Below are 14 crystals that contain zirconium with their maximum zone-centre phonon frequency without LO shift, formation energy, minimum optical phonon frequency and volume per atom, as calculated using MACE 0.3.16 with MACE-MPA-0.

| crystal | max. phonon at Γ, no LO shift (cm⁻¹) | formation energy (eV/atom) | min. optical phonon at Γ (cm⁻¹) | volume per atom (Å³) |
|---|---|---|---|---|
| ZrHf2Cr2N5 (R3m) | 474.2 | -1.227 | 78.0 | 10.60 |
| Zr2TiSiO8 (Cmmm) | 770.9 | -3.123 | -111.2 | 11.24 |
| CaZrSi2 (Amm2) | 338.4 | -0.570 | 148.0 | 19.89 |
| ZrTa2Ge3 (P-3m1) | 225.1 | -0.227 | 84.5 | 18.62 |
| Ba3ZrHfSnO9 (Amm2) | 710.1 | -3.083 | 75.6 | 14.97 |
| ZrHfN2 (C2/m) | 477.2 | -1.788 | 91.8 | 11.95 |
| YZr2V (P3m1) | 167.2 | 0.277 | -29.7 | 22.69 |
| ZrHfTi2Si4 (Pmm2) | 350.1 | -0.533 | 67.7 | 16.31 |
| Ba2ZrRuO6 (Fm-3m) | 728.0 | -2.658 | 109.2 | 14.30 |
| ZrSiSnC (P3m1) | 692.0 | 0.012 | -54.9 | 17.18 |
| ZrHfTa2O8 (P-4m2) | 611.6 | -3.071 | -96.4 | 11.06 |
| ZrHfWN3 (P3m1) | 476.6 | -1.190 | 57.4 | 11.48 |
| ZrHfNbN3 (P2_1/m) | 545.8 | -1.540 | 90.3 | 11.75 |
| ZrHgCO (P3m1) | 548.5 | -0.557 | 12.5 | 17.22 |

By and large, formation energy increases along with volume per atom across these crystals. Against the tendency, Ba3ZrHfSnO9 shows a larger volume per atom than ZrHf2Cr2N5 (14.97 Å³ vs. 10.60 Å³), while its formation energy is lower (-3.083 eV/atom vs. -1.227 eV/atom). Comparing CaZrSi2 with ZrSiSnC gives another exception. The volume per atom is larger for CaZrSi2 (19.89 Å³, compared with 17.18 Å³ for ZrSiSnC), yet the formation energy of CaZrSi2 is lower (-0.570 eV/atom, compared with 0.012 eV/atom for ZrSiSnC). Negative entries in the phonon frequency table denote imaginary frequencies. Any such entry means the structure is not stable in this form.